Here are the density of states near the Fermi level and work function I calculated for 9 films that contain zirconium, using LDA as implemented in SIESTA. The crystal structures themselves had been relaxed beforehand with PBE.

```
crystal,crystal structure,film,DOS within 0.2 eV of the Fermi level (states/eV per atom),work function (eV)
MgZr2TiBi2(100),Immm,4.2 Å,1.19,3.466
ZrTiSi4(010),Amm2,3.6 Å,1.02,4.539
ZrTe(001),Pnma,14.1 Å,0.83,3.897
SrZrGa2Ag2(100),Imm2,8.6 Å,0.78,3.342
ZrMoN2(11-20),P-6m2,9.0 Å,0.66,3.647
ZrTiN2(10-10),R-3m,4.5 Å,0.50,3.689
ZrHfN2(110),P4/mmm,4.6 Å,0.48,2.451
Zr2SiGe(010),P2_1/m,5.8 Å,0.43,3.719
ZrTaC2(110),P4/mmm,9.2 Å,0.23,3.649
```

The density of states near the Fermi level ranges from 0.23 states/eV per atom for ZrTaC2(110) up to 1.19 states/eV per atom for MgZr2TiBi2(100). I looked for a link between the density of states near the Fermi level and the work function, but within this table there is none that stands out. The 3 crystals that contain titanium have a mean density of states near the Fermi level of 0.90 states/eV per atom, while the others average 0.57 states/eV per atom.